**Crystals of space group P3m1, net spin moment per atom, degree of spin polarisation near the Fermi level and density of states near the Fermi level**

This table holds the calculated net spin moment per atom, degree of spin polarisation near the Fermi level and density of states near the Fermi level of 8 crystals of space group P3m1. The calculations were done in VASP at the rSCAN level. Before these calculations, all structures were relaxed with PBE+D3(BJ). The mean atomic mass in the table is not a calculated result. It follows directly from the formula.

| crystal | mean atomic mass (u) | net moment per atom (μB) | degree of spin polarisation (%) | DOS within 0.2 eV of the Fermi level (states/eV per atom) |
|---|---|---|---|---|
| Re2TeSe3 | 122.8 | 0.1 | 37.16 | 0.608 |
| Ti2VTe3Se3 | 85.2 | 0.1 | 36.12 | 0.474 |
| ReWSe3S | 106.5 | 0.2 | 72.94 | 0.394 |
| ReMoSeS3 | 76.2 | 0.1 | 55.47 | 0.377 |
| ReWSeS3 | 90.9 | 0.1 | 62.04 | 0.356 |
| Hf2VTe3Se3 | 114.2 | 0.1 | 53.94 | 0.394 |
| TaReSe3S | 106.0 | 0.1 | 12.05 | 0.603 |
| VReSeS3 | 68.7 | 0.2 | 5.47 | 0.487 |

The degree of spin polarisation near the Fermi level is highest for ReWSe3S (72.94 %) and lowest for VReSeS3 (5.47 %). The degree of spin polarisation near the Fermi level and the density of states near the Fermi level tend to move in opposite directions: where the degree of spin polarisation near the Fermi level is higher, the density of states near the Fermi level is usually lower. An exception: Re2TeSe3 has a degree of spin polarisation near the Fermi level of 37.16 % and VReSeS3 one of 5.47 %, so the degree of spin polarisation near the Fermi level of Re2TeSe3 is higher. Even so, the density of states near the Fermi level of Re2TeSe3 (0.608 states/eV per atom) is higher than that of VReSeS3 (0.487 states/eV per atom).